The data set covers 9 films that contain silicon. For each of them the table gives the minimum direct gap and electron affinity, calculated with LDA in GPAW 26.7.0. I took the crystal structures as relaxed with r2SCAN and did not relax them again.

| crystal | crystal structure | film | minimum direct gap (eV) | electron affinity (eV) |
|---|---|---|---|---|
| Si3Ge(010) | Pmc2_1 | 13.4 Å, H-capped | 0.589 | 3.90 |
| CuSiAsS(11-20) | R3m | 7.5 Å | 0.779 | 4.90 |
| SiGe2(100) | C2/m | 17.8 Å, H-capped | 0.874 | 3.48 |
| ZrSiC2(11-20) | R3m | 9.9 Å | 0.839 | 3.17 |
| K2SiF6(110) | Fm-3m | 11.4 Å | 6.640 | 1.74 |
| Si3Sn(001) | Cmcm | 8.0 Å, H-capped | 1.096 | 3.71 |
| SiO2(100) | C222_1 | 4.3 Å | 6.034 | 2.34 |
| Si3Ge4C(11-20) | P3m1 | 3.7 Å | 0.833 | 4.26 |
| SiC(10-10) | wurtzite | 13.3 Å, H-capped | 2.867 | 2.57 |

In this table CuSiAsS(11-20) reaches the largest electron affinity, 4.90 eV, while K2SiF6(110) has the smallest electron affinity, 1.74 eV. Most crystals with a larger electron affinity come out with a smaller minimum direct gap. Si3Sn(001) has a larger electron affinity than ZrSiC2(11-20) (3.71 eV against 3.17 eV), yet its minimum direct gap is larger (1.096 eV against 0.839 eV).